**Density, longitudinal speed of sound and mean nearest-neighbour distance for crystals that contain indium**

This table holds density, longitudinal speed of sound and mean nearest-neighbour distance of 13 crystals that contain indium, all worked out by calculation in SevenNet with SevenNet-0+D3(BJ). Some of these crystals exist only on paper. Calculations of this sort do not show whether they can all be made.

```
crystal       structure  density (g/cm³)  longitudinal speed of sound (km/s)  mean nearest-neighbour distance (Å)
In2BiSb           P-4m2            6.335                               2.888                               2.8635
In5Sb4As           Imm2            5.608                               3.235                               2.7623
AlGa3In2Sb6        P3m1            5.367                               3.445                               2.6893
ZnIn2Se4           Ama2            5.412                               3.186                               2.5386
Al2GaInSe6           R3            5.404                               4.377                               2.5350
AlGaInP3             Cm            3.865                               5.578                               2.3851
YScInN3            P3m1            6.344                               6.456                               2.3058
Y4AlGaIn4N10       P2/m            6.931                               5.964                               2.2888
LuIn3O6              R3            7.757                               5.450                               2.1487
ScInO3             C2/m            5.395                               5.837                               2.0590
GaInO3              R-3            6.779                               6.218                               1.9972
YIn2Cu3O6          C2/m            5.820                               5.164                               1.9319
ScAl2InO6            R3            5.099                               7.681                               1.9266
```

The lowest longitudinal speed of sound is that of In2BiSb, 2.888 km/s. The highest is that of ScAl2InO6, 7.681 km/s. Crystals with a larger mean nearest-neighbour distance mostly have a lower longitudinal speed of sound. YScInN3 and YIn2Cu3O6 are an exception. The mean nearest-neighbour distance of YScInN3, 2.3058 Å, exceeds that of YIn2Cu3O6, 1.9319 Å, yet the longitudinal speed of sound of YScInN3 is higher: 6.456 km/s against 5.164 km/s.